**Calculated maximum zone-centre phonon frequency without LO shift, volume per atom and minimum optical phonon frequency for crystals of space group P4/mbm**

This table gives calculated values of the maximum zone-centre phonon frequency without LO shift, volume per atom and minimum optical phonon frequency for 7 crystals of space group P4/mbm, obtained with PBE in the unnamed plane-wave code.

\begin{tabular}{lrrr}
\hline
crystal & max. phonon at Γ, no LO shift (cm⁻¹) & volume per atom (Å³) & min. optical phonon at Γ (cm⁻¹) \\
\hline
ScAlO3 & 850.58 & 9.63 & -204.0 \\
Ti2CrB2 & 716.96 & 10.70 & 179.4 \\
Zr2CrB2 & 660.37 & 13.14 & 116.2 \\
Ca3Mg2 & 212.97 & 34.83 & 72.2 \\
Ca3Ag2 & 179.42 & 29.25 & 63.4 \\
Ca3In2 & 179.08 & 32.07 & 60.6 \\
Ca3Hg2 & 160.78 & 30.88 & 45.2 \\
\hline
\end{tabular}

Crystals with a higher maximum zone-centre phonon frequency without LO shift tend to have a smaller volume per atom. Ca3Mg2 and Ca3Hg2 run against this tendency. Although the maximum zone-centre phonon frequency without LO shift of Ca3Mg2 is higher, 212.97 cm⁻¹ as against 160.78 cm⁻¹, its volume per atom (34.83 Å³) is larger than that of Ca3Hg2 (30.88 Å³).

A negative value in the phonon table is an imaginary frequency. It follows that the structure is not stable in the form considered.